## Calculated electron affinity and mean nearest-neighbour distance for films with (11-20) faces that contain fluorine

This covers 10 films with (11-20) faces that contain fluorine. For each one the table gives electron affinity and mean nearest-neighbour distance, calculated with PBEsol in GPAW.

| crystal | crystal structure | film | electron affinity (eV) | mean nearest-neighbour distance (Å) |
|---|---|---|---|---|
| CsBiClF5(11-20) | – | 8 Å, Cl at the surface | 5.9 | 2.20 |
| CsBiF6(11-20) | R-3 | 4.0 Å | 5.8 | 2.13 |
| CsBiBrF5(11-20) | – | 8 Å, Br at the surface | 5.7 | 2.22 |
| KAsF6(11-20) | R-3 | 3.7 Å | 3.8 | 1.89 |
| TiTl2F6(11-20) | P-3m1 | 5.9 Å | 3.6 | 2.05 |
| CaCdF4(11-20) | R-3m | 7.6 Å | 3.0 | 2.26 |
| Cs2SnF6(11-20) | P-3m1 | 9.4 Å | 2.8 | 2.20 |
| SrCdF4(11-20) | R-3m | 4.0 Å | 2.7 | 2.27 |
| KLuF4(11-20) | R-3m | 5.8 Å | 2.0 | 2.19 |
| LuF3(11-20) | P-3m1 | 5.8 Å | 1.7 | 2.14 |

Electron affinity and mean nearest-neighbour distance don't seem related here. Neither one tells you much about the other. The largest mean nearest-neighbour distance in the table belongs to SrCdF4(11-20) (2.27 Å). The smallest belongs to KAsF6(11-20) (1.89 Å).